## Calculated density of states near the Fermi level and change in volume per atom for point defects in crystals that contain carbon

For 8 point defects in crystals that contain carbon, the table gives the density of states near the Fermi level and change in volume per atom as calculated in the unnamed plane-wave code at the r2SCAN level.

```json
[
  {"crystal": "HfTa4C5", "crystal structure": "R-3m", "defect": "20% N", "DOS within 0.4 eV of the Fermi level (states/eV per atom)": 0.267, "change in volume (%)": -0.484},
  {"crystal": "GaMo2C", "crystal structure": "P6_3/mmc", "defect": "V-doped, cell of 32 atoms", "DOS within 0.4 eV of the Fermi level (states/eV per atom)": 0.562, "change in volume (%)": -0.715},
  {"crystal": "Ti2CN", "crystal structure": "Pmmn", "defect": "12.5% Pb", "DOS within 0.4 eV of the Fermi level (states/eV per atom)": 0.350, "change in volume (%)": 7.862},
  {"crystal": "Zr2CN", "crystal structure": "P4/mmm", "defect": "Cl-doped, cell of 32 atoms", "DOS within 0.4 eV of the Fermi level (states/eV per atom)": 0.287, "change in volume (%)": 2.665},
  {"crystal": "Nb4P3C", "crystal structure": "P3m1", "defect": "16.7% S", "DOS within 0.4 eV of the Fermi level (states/eV per atom)": 0.468, "change in volume (%)": 0.174},
  {"crystal": "NbSiC2", "crystal structure": "P3m1", "defect": "P-doped, cell of 36 atoms", "DOS within 0.4 eV of the Fermi level (states/eV per atom)": 0.347, "change in volume (%)": 2.271},
  {"crystal": "TaNbC2", "crystal structure": "R-3m", "defect": "V-doped, cell of 28 atoms", "DOS within 0.4 eV of the Fermi level (states/eV per atom)": 0.320, "change in volume (%)": -1.014},
  {"crystal": "Ti6CN5", "crystal structure": "C2/m", "defect": "20% O", "DOS within 0.4 eV of the Fermi level (states/eV per atom)": 0.395, "change in volume (%)": 0.537}
]
```

Knowing the density of states near the Fermi level of a crystal in this table tells little about its change in volume per atom.